Calculations with rSCAN in VASP give the Fermi velocity and density of states near the Fermi level of the 11 crystals of three elements listed here. Before these calculations, the structures were relaxed with a different method, PBEsol. Unlike the other columns, the mean atomic mass is not calculated but taken from the formula of each crystal.

| crystal | structure | mean Fermi velocity (×10⁵ m/s) | DOS within 0.2 eV of the Fermi level (states/eV per atom) | mean atomic mass (u) |
|---|---|---|---|---|
| CoNiSi | half-Heusler | 2.478 | 1.189 | 48.6 |
| AlHgO2 | R-3m | 3.772 | 0.345 | 64.9 |
| CuBiS2 | P3m1 | 3.875 | 0.535 | 84.2 |
| CuAsTe2 | P-4m2 | 4.232 | 0.276 | 98.4 |
| ZrMoN2 | R-3m | 4.881 | 0.512 | 53.8 |
| MgZrBi2 | R-3m | 5.287 | 0.341 | 133.4 |
| ScNbO2 | R-3m | 5.901 | 0.337 | 42.5 |
| TaNbC2 | R-3m | 7.773 | 0.319 | 74.5 |
| NiAg2Sn | F-43m | 8.589 | 0.391 | 98.3 |
| Cu2AgPt | R-3m | 9.534 | 0.312 | 107.5 |
| Ag2AuSn | F-43m | 11.025 | 0.225 | 132.9 |

Of the crystals in the table, CoNiSi has the highest density of states near the Fermi level at 1.189 states/eV per atom, and Ag2AuSn has the lowest, at 0.225 states/eV per atom. The density of states near the Fermi level and the Fermi velocity broadly move in opposite directions: where the density of states near the Fermi level is higher, the Fermi velocity is mostly lower. The trend does not hold everywhere. Compared with CuAsTe2, NiAg2Sn has a higher density of states near the Fermi level (0.391 states/eV per atom against 0.276 states/eV per atom), but its Fermi velocity is higher (8.589 ×10⁵ m/s against 4.232 ×10⁵ m/s).